### Calculated mean nearest-neighbour distance, band gap and formation energy for crystals that contain cadmium

The workflow computed mean nearest-neighbour distance, band gap and formation energy for 14 crystals that contain cadmium. It used PBE as the method and VASP 6.6.1 as the program. The results are collected in the following table. The mean atomic mass is fixed by the composition. The calculations play no part in it.

```
crystal        structure  mean nearest-neighbour distance (Å)  mean atomic mass (u)  band gap (eV)  formation energy (eV/atom)
Cd2P2O7             C2/m                                 1.68                  36.3          2.870                     -1.9140
Li4Cd2SiGeO8          C2                                 1.84                  30.1          2.642                     -1.9681
Zn3Cd2CuO6          P3m1                                 2.03                  48.4          0.000                     -1.0671
MgZnCd2O4             Cm                                 2.05                  47.3          0.568                     -1.5070
ZnCd3S4             Amm2                                 2.46                  66.4          1.125                     -0.6579
MgZn2CdTe2Se2       Cmm2                                 2.60                  85.1          0.872                     -0.6629
CdHgSeS              R3m                                 2.62                 106.0          0.000                     -0.3940
Cd6Se5S               Cm                                 2.65                  91.8          0.526                     -0.6210
MgCd2HgSe4          Amm2                                 2.65                  95.7          0.318                     -0.6679
Zn2Cd3HgTe6           Cm                                 2.76                 119.5          0.302                     -0.3920
Cd2SeS            P4/mmm                                 2.82                  84.0          0.000                     -0.4716
CdHg3Te4           P-43m                                 2.88                 153.1          0.000                     -0.2350
MgCd             WC type                                 3.05                  68.4          0.000                     -0.0675
La2TlCdAg4        P4/mmm                                 3.14                 128.3          0.000                     -0.2771
```

Of the crystals in the table, 4 contain oxygen. Their mean band gap is 1.520 eV. For the rest the mean is 0.314 eV. Sorting by band gap gives a rough picture of the formation energy. Crystals with a larger band gap mostly have a lower formation energy. Cd6Se5S and Zn3Cd2CuO6 are an example of an exception. Although the band gap of Cd6Se5S is larger, at 0.526 eV against 0.000 eV, its formation energy is higher, at -0.6210 eV/atom against -1.0671 eV/atom. Some of the crystals listed exist only on paper. These calculations cannot show whether all of them can be made.